We calculated the mean nearest-neighbour distance, electron affinity and ionisation energy for 10 sheets that contain sulfur using LDA in VASP, and the results are gathered in the table.

| crystal | form | mean nearest-neighbour distance (Å) | electron affinity (eV) | ionisation energy (eV) |
|---|---|---|---|---|
| InBiS3 | single layer | 2.6213 | 6.2 | 6.33 |
| ZrS2 | parallel, S over S | 2.5350 | 5.6 | 6.47 |
| SnS2 | 3 layers | 2.5626 | 5.4 | 6.75 |
| Hf4Se5S3 | single layer | 2.5573 | 5.4 | 5.75 |
| Hf4Se3S5 | single layer | 2.5368 | 5.4 | 5.95 |
| ZrHf2Se3S3 | single layer | 2.5519 | 5.3 | 5.83 |
| BiSBr | single layer | 2.8070 | 5.2 | 6.77 |
| NbSI2 | single layer | 2.4974 | 5.0 | 5.43 |
| PtS2 | 2 layers | 2.3696 | 5.0 | 5.60 |
| MoS2 | 3 layers | 2.3824 | 4.5 | 5.50 |

Looking down the table, you will see that a higher ionisation energy mostly comes with a larger mean nearest-neighbour distance, although not in every case. Hf4Se5S3 runs against this trend. Its mean nearest-neighbour distance is larger than that of ZrS2 (2.5573 Å against 2.5350 Å), yet its ionisation energy is lower (5.75 eV against 6.47 eV).